A look at maximum atomic spin moment and gap between filled and empty levels in point defects in crystals that contain gallium

The following table brings together 8 point defects in crystals that contain gallium, with maximum atomic spin moment and gap between filled and empty levels for each, as calculated with HSE06+D3(BJ) in the program VASP 6.6.1. The geometry of each crystal came from an earlier relaxation with PBE, a method other than the one used for the values here.

```
crystal     crystal structure                                                                              defect  max. spin moment of an atom (μB)  gap between filled and empty levels (eV)
MgAlGaO4                  R3m                                                                               25% N                               0.7                                     0.000
Ga2CS                    P3m1  Ga vacancy (4-fold site), +2% biaxial strain in the (0001) plane, cell of 35 atoms                               0.6                                     0.387
AlGaS3                   C2/m                                                  S-on-Al antisite, cell of 30 atoms                               0.3                                     1.081
AlGa5As6                   R3                                                        Al vacancy, cell of 47 atoms                               0.1                                     0.000
SrLi3GaTe4              P-43m                                                 Ga-on-Te antisite, cell of 36 atoms                               0.1                                     0.000
CaGa2P2              P6_3/mmc                                                    H interstitial, cell of 31 atoms                               0.1                                     0.000
GaS                         –                                                    I-doped, sheet, cell of 36 atoms                               0.1                                     0.000
AlGa2SbAs2                 Cm                                   As-on-Al antisite (site 1 of 2), cell of 36 atoms                               0.0                                     0.632
```

Knowing the gap between filled and empty levels of a crystal here says little about its maximum atomic spin moment, as the two do not follow each other in any clear way.